Table of calculated density of states near the Fermi level and net spin moment per atom for crystals of three elements

The following table contains 9 crystals of three elements. For each, the density of states near the Fermi level and net spin moment per atom were computed with r2SCAN in Quantum ESPRESSO. The crystal structures used in these calculations had previously been relaxed with PBEsol.

\begin{tabular}{lrrr}
\hline
crystal & structure & DOS within 0.2 eV of the Fermi level (states/eV per atom) & net moment per atom (μB) \\
\hline
Al2CoAg & P4/mmm & 0.2 & 0.155 \\
TaCrN2 & P4/mmm & 0.4 & 0.744 \\
Mn3FeSi4 & R3 & 0.4 & 0.931 \\
CsCrCl3 & P6\_3/mmc & 0.5 & 0.800 \\
Fe3PdPt & P4mm & 0.5 & 1.994 \\
Fe6NiPt & P4/mmm & 0.6 & 2.334 \\
NbMnSi & P-62m & 0.6 & 0.972 \\
Fe6NiPd & P4/mmm & 0.6 & 2.306 \\
MnFe2Si & Heusler & 0.9 & 1.581 \\
\hline
\end{tabular}

No crystal in the table exceeds the net spin moment per atom of Fe6NiPt, which is 2.334 μB, and none falls below that of Al2CoAg, which is 0.155 μB. In general, the net spin moment per atom is larger where the density of states near the Fermi level is higher, with some exceptions. Not every pair follows the trend, however. NbMnSi has a higher density of states near the Fermi level than Fe3PdPt, with 0.6 states/eV per atom compared with 0.5 states/eV per atom, but its net spin moment per atom of 0.972 μB is smaller than the 1.994 μB of Fe3PdPt. Another exception is found for MnFe2Si and Fe6NiPt. Although MnFe2Si has the higher density of states near the Fermi level, at 0.9 states/eV per atom against 0.6 states/eV per atom, its net spin moment per atom of 1.581 μB is smaller than the 2.334 μB obtained for Fe6NiPt. The 5 crystals that contain iron have a mean net spin moment per atom of 1.829 μB, compared with 0.668 μB for the remaining ones.